Heat capacity at 300 K and Young's modulus calculated for crystals that contain boron

Using UPET 0.3.1 with PET-OMAD-S, we computed the heat capacity at 300 K and Young's modulus of 8 crystals that contain boron, and the table reports the results.

```
crystal            isobaric heat capacity at 300 K (J/(K·mol of atoms))  Young's modulus (GPa)
AlB5N6 (P31m)                                                     10.16                    631
Zr2VB6 (R-3m)                                                     16.13                    480
Hf3TiB8 (P6/mmm)                                                  16.44                    488
Zr2NbB6 (R-3m)                                                    16.62                    461
YZrB4 (Pmmm)                                                      17.11                    410
BAs (zinc blende)                                                 17.41                    255
Ga3BAs4 (P-43m)                                                   22.48                    107
Ga2BSb3 (P3m1)                                                    22.82                     80
```

Crystals with a higher Young's modulus tend to have a lower heat capacity at 300 K, although the trend is not strict. An example that departs from the trend is Hf3TiB8. Its Young's modulus of 488 GPa lies above the 480 GPa of Zr2VB6, yet its heat capacity at 300 K is higher: 16.44 J/(K·mol of atoms) against 16.13 J/(K·mol of atoms).